Calculated band gaps of crystals of two elements

The following 8 crystals of two elements are shown with band gaps. The calculations used HSEsol and were run in the unnamed plane-wave code. The geometries come from an earlier relaxation with PBEsol. The mean atomic mass was not calculated with the other values. It is taken from the formula.

```
crystal    structure  band gap (eV)  mean atomic mass (u)
TbBi       rock salt          0.000                   184
NiTe       NiAs type          0.000                    93
CdS         wurtzite          2.124                    72
SnO2            Pbcn          2.946                    50
CuCl     zinc blende          2.330                    49
RuO2        I4_1/amd          0.000                    44
TiO2            C2/m          4.351                    27
CaF2            Pnma          9.916                    26
```

Most pairs of crystals follow one pattern. The one with the higher mean atomic mass has the smaller band gap. Not every pair fits. For CdS the mean atomic mass is 72 u, for RuO2 it is 44 u, so CdS has the higher mean atomic mass. Its band gap, 2.124 eV, is still larger than that of RuO2, 0.000 eV.